Using VASP at the PBE level, we calculated the density of states near the Fermi level and defect formation energy of 10 point defects in crystals that contain molybdenum. The results are tabulated below.

```
crystal,crystal structure,defect,DOS within 0.4 eV of the Fermi level (states/eV per atom),defect formation energy (eV)
Al2Mo,P4/mmm,"O interstitial, cell of 37 atoms",0.4,-3.013
WMoN2,Pmm2,"Mo-on-W antisite, cell of 32 atoms",0.5,-0.503
Al5CuWMo,Cmmm,"N interstitial, +1.5% biaxial strain in the (110) plane, cell of 33 atoms",0.2,0.559
AlMo3,Pm-3n,"Mo-on-Al antisite, cell of 32 atoms",0.5,0.834
WMoSi3Ge,Amm2,"W-on-Ge antisite, cell of 36 atoms",0.3,2.920
MoSi2,Fmmm,"Si-on-Mo antisite, +0.75% biaxial strain in the (110) plane, cell of 27 atoms",0.3,3.580
NiMoP2,P6_3/mmc,"Mo-on-P antisite, cell of 32 atoms",0.4,3.723
TaMoN2,Pmm2,"O interstitial, cell of 33 atoms",0.4,3.854
VMoN2,P6_3/mmc,"V vacancy, cell of 31 atoms",0.4,4.255
MoP,Amm2,"Mo interstitial, +2% biaxial strain in the (10-10) plane, cell of 33 atoms",0.5,7.883
```

In terms of defect formation energy, the extremes are the Mo interstitial in MoP (7.883 eV) and the O interstitial in Al2Mo (−3.013 eV). Within this set, knowing the defect formation energy of a crystal says little about its density of states near the Fermi level. For the 3 entries that contain aluminium, the mean defect formation energy comes to −0.540 eV. For all other entries it is 3.673 eV.

All defects are treated as neutral. Their energies refer to atoms exchanged with the pure elements.